## Oxygen interstitials: calculated maximum shift of a host atom and gap between filled and empty levels

The table lists the maximum shift of a host atom and gap between filled and empty levels of 13 oxygen interstitials, calculated with r2SCAN in the unnamed code.

| crystal | crystal structure | defect | max. shift of a host atom (Å) | gap between filled and empty levels (eV) |
|---|---|---|---|---|
| BaCuN | C2/c | O interstitial, cell of 37 atoms | 0.30 | 0.000 |
| ZrPdSn | half-Heusler | O interstitial, cell of 25 atoms | 0.43 | 0.299 |
| Si8Ge3Sn | Cm | O interstitial, cell of 25 atoms | 0.38 | 0.300 |
| ZnSnAsP | Cc | O interstitial, cell of 33 atoms | 0.54 | 0.824 |
| ScAlIn3N5 | R3m | O interstitial, cell of 31 atoms | 0.63 | 0.890 |
| Ga6AsP5 | P3m1 | O interstitial, cell of 37 atoms | 0.56 | 1.142 |
| LiCr3O8 | Pnnm | O interstitial, cell of 49 atoms | 0.36 | 1.288 |
| Ba3SrMo4O16 | P1 | O interstitial, cell of 25 atoms | 0.78 | 3.417 |
| LaCl3 | P6_3/m | O interstitial, cell of 25 atoms | 0.81 | 3.754 |
| ZrHfGe2O8 | I-4 | O interstitial, cell of 25 atoms | 0.90 | 4.592 |
| YScSi2O7 | C2 | O interstitial, cell of 34 atoms | 0.83 | 4.658 |
| ZrHfO4 | I-4m2 | O interstitial, cell of 31 atoms | 0.72 | 4.830 |
| ThHfSi2O8 | I-4m2 | O interstitial, cell of 37 atoms | 0.70 | 4.862 |

Of all entries, the O interstitial in ZrHfGe2O8 has the largest maximum shift of a host atom, 0.90 Å, and the O interstitial in BaCuN the smallest, 0.30 Å. Most crystals with a larger maximum shift of a host atom also show a larger gap between filled and empty levels, although the pattern is not strict. Against this tendency, the O interstitial in ZnSnAsP combines a larger maximum shift of a host atom than the O interstitial in LiCr3O8 (0.54 Å against 0.36 Å) with a gap between filled and empty levels that is smaller (0.824 eV against 1.288 eV). The 3 crystals that contain hafnium have a mean maximum shift of a host atom of 0.77 Å, the others a mean of 0.56 Å.